**Data for arsenic-doped crystals that contain oxygen: distance to the site's neighbours, change in volume per atom and maximum gap near the Fermi level**

The 6 arsenic-doped crystals that contain oxygen below are listed with their distance to the site's neighbours, change in volume per atom and maximum gap near the Fermi level, computed by r2SCAN+D3(BJ) in the unnamed plane-wave code.

| crystal | crystal structure | defect | mean distance to neighbours (Å) | change in volume (%) | max. gap near the Fermi level (eV) |
|---|---|---|---|---|---|
| Bi2S2O | Cmme | As-doped, cell of 30 atoms | 2.8571 | 0.5 | 0.52 |
| La3SO3 | R-3 | As-doped, cell of 28 atoms | 3.0481 | 1.4 | 0.74 |
| HfNb3O6 | R-3 | As-doped, cell of 40 atoms | 2.5022 | 2.1 | 0.72 |
| In2Si2O7 | Fd-3m | As-doped, cell of 44 atoms | 2.3446 | 5.0 | 1.06 |
| Li2O | antifluorite | As-doped, cell of 48 atoms | 2.2932 | 7.3 | 3.49 |
| ZnGa2O4 | spinel | As-doped, cell of 28 atoms | 2.1226 | 2.5 | 1.46 |

As-doped La3SO3 has the largest distance to the site's neighbours in the table, 3.0481 Å. The smallest is that of As-doped ZnGa2O4, 2.1226 Å. Crystals with a larger distance to the site's neighbours tend to have a smaller change in volume per atom. Counter to this, As-doped La3SO3 combines a larger distance to the site's neighbours than As-doped Bi2S2O (3.0481 Å against 2.8571 Å) with a larger change in volume per atom (1.4 % against 0.5 %).